Using VASP 6.6.1 and HSE06, the minimum direct gaps were calculated for 8 crystals of three elements, as listed in the table below. Each crystal structure had first been relaxed with rev-vdW-DF2, and these calculations build on that. The mean atomic mass needs no calculation, since the formula alone fixes it.

| crystal | structure | mean atomic mass (u) | minimum direct gap (eV) |
|---|---|---|---|
| Pb4TeSe3 | P4mm | 149.2 | 0.678 |
| WMo3Te8 | P-6m2 | 124.4 | 1.428 |
| ZnCdTe2 | P-3m1 | 108.2 | 1.101 |
| Sn6Se5S | Amm2 | 94.9 | 0.508 |
| Ge2Sb2S5 | P-3m1 | 61.0 | 0.693 |
| GaSBr | Pmmn | 60.6 | 2.379 |
| Al3B5N8 | Pmm2 | 15.4 | 4.868 |
| AlB2N3 | P6_3/mcm | 15.1 | 4.260 |

Crystals with a larger minimum direct gap mostly have a lower mean atomic mass. WMo3Te8 does not fit this tendency. Its minimum direct gap is larger than that of Sn6Se5S (1.428 eV against 0.508 eV), yet its mean atomic mass is higher (124.4 u against 94.9 u). Splitting the table helps here: 3 crystals contain tellurium, with a mean minimum direct gap of 1.069 eV, against 2.542 eV for the others. The minimum direct gap ranges from 0.508 eV for Sn6Se5S up to 4.868 eV for Al3B5N8.